This log entry collects the minimum direct gaps of 15 crystals that contain magnesium, calculated at the PW91 level in SIESTA. For the structures, a prior PBEsol relaxation was used. Mean atomic mass comes from the chemical formula, not from the calculations.

```json
[
  {"crystal": "Mg4ZnO5", "structure": "R-3m", "minimum direct gap (eV)": 3.5, "mean atomic mass (u)": 24.26},
  {"crystal": "Mg3ZnO4", "structure": "Cmmm", "minimum direct gap (eV)": 3.5, "mean atomic mass (u)": 25.29},
  {"crystal": "Mg3ZnO4", "structure": "R-3m", "minimum direct gap (eV)": 3.4, "mean atomic mass (u)": 25.29},
  {"crystal": "Mg2ZrSiO6", "structure": "Pmm2", "minimum direct gap (eV)": 3.3, "mean atomic mass (u)": 26.39},
  {"crystal": "Mg2ZrTiO6", "structure": "Pmm2", "minimum direct gap (eV)": 3.1, "mean atomic mass (u)": 28.37},
  {"crystal": "MgZnO2", "structure": "C2/m", "minimum direct gap (eV)": 2.5, "mean atomic mass (u)": 30.42},
  {"crystal": "MgGeN2", "structure": "Pna2_1", "minimum direct gap (eV)": 2.8, "mean atomic mass (u)": 31.24},
  {"crystal": "Mg3AsN", "structure": "Pnma", "minimum direct gap (eV)": 1.5, "mean atomic mass (u)": 32.37},
  {"crystal": "MgZnGe2O6", "structure": "R3", "minimum direct gap (eV)": 3.1, "mean atomic mass (u)": 33.09},
  {"crystal": "MgCdSnO3", "structure": "P3m1", "minimum direct gap (eV)": 0.7, "mean atomic mass (u)": 50.57},
  {"crystal": "MgSe", "structure": "wurtzite", "minimum direct gap (eV)": 2.8, "mean atomic mass (u)": 51.64},
  {"crystal": "MgCd3Sn2O8", "structure": "Pm", "minimum direct gap (eV)": 1.0, "mean atomic mass (u)": 51.92},
  {"crystal": "Lu2MgS4", "structure": "spinel", "minimum direct gap (eV)": 1.7, "mean atomic mass (u)": 71.78},
  {"crystal": "Mg3HgTe3S", "structure": "P3m1", "minimum direct gap (eV)": 0.9, "mean atomic mass (u)": 86.05},
  {"crystal": "Mg2Cd2Te3Se", "structure": "C2", "minimum direct gap (eV)": 1.6, "mean atomic mass (u)": 91.90}
]
```

Set side by side, minimum direct gap and mean atomic mass mostly run against each other, a larger minimum direct gap going with a lower mean atomic mass. Compared with MgCdSnO3, Mg2Cd2Te3Se has a larger minimum direct gap, 1.6 eV against 0.7 eV, and nevertheless a higher mean atomic mass, 91.90 u against 50.57 u. One more exception: MgZnGe2O6 has a larger minimum direct gap than MgZnO2 (3.1 eV against 2.5 eV), and yet its mean atomic mass of 33.09 u is higher than MgZnO2's 30.42 u. The 3 crystals that contain cadmium have a mean minimum direct gap of 1.1 eV, against 2.7 eV for the rest.